**Films with (001) faces that contain carbon: calculated work function, density of states near the Fermi level, surface energy and mean nearest-neighbour distance**

Each row of the table below is one of 7 films with (001) faces that contain carbon. The columns give the work function, density of states near the Fermi level, surface energy and mean nearest-neighbour distance, which we calculated with r2SCAN in the unnamed plane-wave code.

| crystal | crystal structure | film | work function (eV) | DOS within 0.2 eV of the Fermi level (states/eV per atom) | surface energy (J/m²) | mean nearest-neighbour distance (Å) |
|---|---|---|---|---|---|---|
| NbC(001) | rock salt | 9.0 Å | 3.50 | 0.37 | 1.528 | 2.14 |
| Ti6CN5(001) | Cmmm | 6.4 Å | 2.79 | 0.39 | 1.408 | 2.07 |
| Ta2VC3(001) | Immm | 9.2 Å | 3.74 | 0.42 | 3.622 | 2.10 |
| WMoC(001) | P2_12_12 | 18.1 Å | 4.34 | 0.55 | 3.340 | 2.09 |
| HfTa2C3(001) | Immm | 4.8 Å | 4.25 | 0.57 | 4.109 | 2.20 |
| PaC2(001) | I4/mmm | 9.1 Å | 4.36 | 0.74 | 1.648 | 1.67 |
| ScC(001) | rock salt | 9.3 Å | 4.19 | 0.77 | 1.457 | 2.31 |

Sorting the crystals by density of states near the Fermi level did not put the mean nearest-neighbour distance in any clear order. The largest mean nearest-neighbour distance in the table belonged to ScC(001), with 2.31 Å, and the smallest to PaC2(001), with 1.67 Å.